## Crystals that contain strontium: band gap, transverse speed of sound and formation energy

Below are the band gap, transverse speed of sound and formation energy of 6 crystals that contain strontium, each calculated with rev-vdW-DF2 using CP2K 2026.2.

```
crystal             band gap (eV)  transverse speed of sound (km/s)  formation energy (eV/atom)
SrCaAsCl (Pmmm)               0.0                               2.8                       -1.72
CsSr4 (R-3m)                  0.0                               1.4                        0.06
SrAl2Te4 (I422)               1.6                               1.9                       -0.90
Rb2Sr2I3Cl3 (Pmmm)            3.3                               1.6                       -2.13
CsSrBr2Cl (Pm)                4.2                               1.6                       -2.35
CsSrBrCl2 (P4mm)              4.5                               1.7                       -2.43
```

I find the highest transverse speed of sound for SrCaAsCl (2.8 km/s) and the lowest for CsSr4 (1.4 km/s). I find no clear link between the formation energy and the transverse speed of sound for these crystals. Averaged over the 3 crystals that contain caesium, the transverse speed of sound is 1.6 km/s, against 2.1 km/s for the rest.